We ran r2SCAN calculations in VASP for 12 crystals of two elements, and the table gives their minimum optical phonon frequency, formation energy and density. The mean atomic mass is fixed by the chemical formula rather than computed.

| crystal | mean atomic mass (u) | min. optical phonon at Γ (cm⁻¹) | formation energy (eV/atom) | density (g/cm³) |
|---|---|---|---|---|
| TiO2 (fluorite) | 27 | 104.32 | -3.10 | 4.79 |
| YN (P6_3/mmc) | 51 | 167.40 | -1.92 | 4.98 |
| Ti3Ga (P6_3/mmc) | 53 | 142.32 | -0.36 | 5.47 |
| CuO (P4_2/mmc) | 40 | 164.56 | -0.74 | 6.12 |
| CeO2 (fluorite) | 57 | 270.93 | -3.78 | 7.12 |
| BaPb2 (CdI2 type) | 184 | 75.47 | -0.66 | 8.04 |
| NiMo (Pmma) | 77 | 58.49 | 0.02 | 9.95 |
| In2Ru (Fddd) | 110 | 41.99 | -0.02 | 9.97 |
| AgMo (Cmmm) | 102 | 66.40 | 0.54 | 10.44 |
| WSn2 (P6_222) | 140 | 80.85 | 0.57 | 12.05 |
| HfNi2 (cubic Laves) | 99 | 92.38 | -0.47 | 12.19 |
| W2Mo3 (Fmmm) | 131 | 88.08 | 0.00 | 13.76 |

Crystals with a higher minimum optical phonon frequency mostly have a lower formation energy. Compare WSn2 with In2Ru. With 80.85 cm⁻¹, WSn2 has a higher minimum optical phonon frequency than In2Ru (41.99 cm⁻¹), and still its formation energy of 0.57 eV/atom is higher than that of In2Ru, which is -0.02 eV/atom. Ti3Ga and BaPb2 also go against the tendency. The minimum optical phonon frequency of Ti3Ga is higher, at 142.32 cm⁻¹ compared with 75.47 cm⁻¹ for BaPb2, but its formation energy is higher, with -0.36 eV/atom against -0.66 eV/atom.